## Calculated Grüneisen parameter, mean nearest-neighbour distance, longitudinal speed of sound and Young's modulus of crystals that contain titanium

The table lists the Grüneisen parameter, mean nearest-neighbour distance, longitudinal speed of sound and Young's modulus of 14 crystals that contain titanium, calculated with PET-OMAD-S in UPET.

| crystal | structure | Grüneisen parameter at 300 K | mean nearest-neighbour distance (Å) | longitudinal speed of sound (km/s) | Young's modulus (GPa) |
|---|---|---|---|---|---|
| ZrTi2B6 | R-3m | 1.0 | 1.98 | 10.12 | 504.8 |
| TiNb2B6 | R-3m | 1.6 | 1.97 | 9.08 | 480.7 |
| TiO | NiAs type | 1.9 | 2.14 | 9.08 | 422.2 |
| TiAlN2 | P-4m2 | 0.7 | 1.93 | 8.91 | 210.7 |
| Hf2TiB6 | R-3m | 1.4 | 1.99 | 7.50 | 497.1 |
| TiTaNbC3 | I4mm | 1.6 | 2.16 | 7.27 | 406.4 |
| Ti3CdC | Pm-3m | 1.4 | 2.27 | 6.70 | 231.7 |
| TiNiRuSi2 | I-4m2 | 1.9 | 2.40 | 6.41 | 165.2 |
| TiAlRu2 | Heusler | 1.7 | 2.61 | 6.27 | 249.7 |
| TiMo2 | I4/mmm | 1.4 | 2.68 | 5.67 | 175.5 |
| TiPtSi | half-Heusler | 1.5 | 2.53 | 5.47 | 182.1 |
| ScTi | Pmma | 0.6 | 2.89 | 5.12 | 68.9 |
| TiAlPd2 | Heusler | 2.6 | 2.68 | 5.10 | 108.7 |
| Hf3TiNi4Sn4 | P-43m | 1.5 | 2.59 | 4.64 | 175.0 |

Among these crystals, the Grüneisen parameter is largest for TiAlPd2, at 2.6, and smallest for ScTi, at 0.6. A plot of the mean nearest-neighbour distance against the Grüneisen parameter would show no clear trend for this set.